Each row of the table is one of 9 silicon-doped crystals, with its change in volume per atom, distance to the site's neighbours and substitution energy as obtained from MACE-MPA-0 calculations in MACE.

```
crystal      crystal structure                      defect  change in volume (%)  mean distance to neighbours (Å)  substitution energy (eV)
GaB2P3                   I-4m2  Si-doped, cell of 30 atoms                  0.07                             1.98                      0.82
MgAlInSe4                  I-4  Si-doped, cell of 56 atoms                 −0.56                             2.32                      1.42
Cr3Ge2                   P-6m2  Si-doped, cell of 30 atoms                 −0.88                             2.34                     −0.33
Al5Ga3P8                  P3m1  Si-doped, cell of 32 atoms                  0.98                             2.39                      1.69
AlGa2As3                  P3m1  Si-doped, cell of 24 atoms                 −1.28                             2.43                      0.81
Al4GaSb2As3                R3m  Si-doped, cell of 30 atoms                 −1.55                             2.43                      0.71
Mn2As                   P4/nmm  Si-doped, cell of 24 atoms                 −1.27                             2.46                     −0.27
Al2In3Sb4As                 Cm  Si-doped, cell of 30 atoms                 −1.73                             2.59                      0.95
Li2GaAu                  F-43m  Si-doped, cell of 32 atoms                 −0.92                             2.64                      0.24
```

In this table, a larger change in volume per atom mostly goes along with a smaller distance to the site's neighbours. One exception is Si-doped Li2GaAu compared with Si-doped Al4GaSb2As3: its change in volume per atom is larger, −0.92 % against −1.55 %, but its distance to the site's neighbours of 2.64 Å is larger than the 2.43 Å of Si-doped Al4GaSb2As3. The change in volume per atom ranges from −1.73 % for Si-doped Al2In3Sb4As to 0.98 % for Si-doped Al5Ga3P8. Among the crystals, 4 contain arsenic. Their mean change in volume per atom is −1.46 %, compared with −0.26 % for the remaining ones.

All defects considered here are neutral. Their energies refer to atoms exchanged with the pure elements.